The table lists the calculated electron affinity, ionisation energy and band gap of 10 films that contain selenium, obtained with RPBE in SIESTA. Structures had previously been relaxed with PBE.

| crystal | crystal structure | film | electron affinity (eV) | ionisation energy (eV) | band gap (eV) |
|---|---|---|---|---|---|
| Zn5Se2S3(11-20) | R3m | 7.9 Å | 3.3 | 6.02 | 2.731 |
| Mg2Cd2TeSe3(11-20) | P3m1 | 8.8 Å | 3.7 | 5.80 | 2.146 |
| MgCdSe2(10-10) | P6_3mc | 3.7 Å | 3.2 | 5.74 | 2.526 |
| Mg3Cd3Te2SeS3(10-10) | P31m | 6.5 Å | 3.3 | 5.70 | 2.377 |
| Cd5Se4S(11-20) | R3m | 6.5 Å | 3.8 | 5.62 | 1.779 |
| Cd2HgSeS2(11-20) | P3m1 | 8.5 Å | 4.1 | 5.57 | 1.512 |
| GaCuSe2(110) | I-42d | 4.0 Å | 3.5 | 5.48 | 2.021 |
| AlCuSe2(110) | I-42d | 10.0 Å | 3.9 | 5.15 | 1.268 |
| GaCuTeSe(010) | Cc | 4.2 Å | 3.4 | 5.02 | 1.627 |
| CaSe(001) | rock salt | 17.9 Å | 2.2 | 4.59 | 2.415 |

CaSe(001) has the smallest electron affinity (2.2 eV), and Cd2HgSeS2(11-20) the largest (4.1 eV). Band gap and electron affinity tend to move in opposite directions, a larger band gap mostly going with a smaller electron affinity. The tendency does not hold for Zn5Se2S3(11-20) and CaSe(001): the band gap of Zn5Se2S3(11-20) is larger (2.731 eV against 2.415 eV), while its electron affinity is larger (3.3 eV against 2.2 eV). The band gap of Mg3Cd3Te2SeS3(10-10) (2.377 eV) is close to that of CaSe(001) (2.415 eV), while the electron affinity is 3.3 eV and 2.2 eV respectively.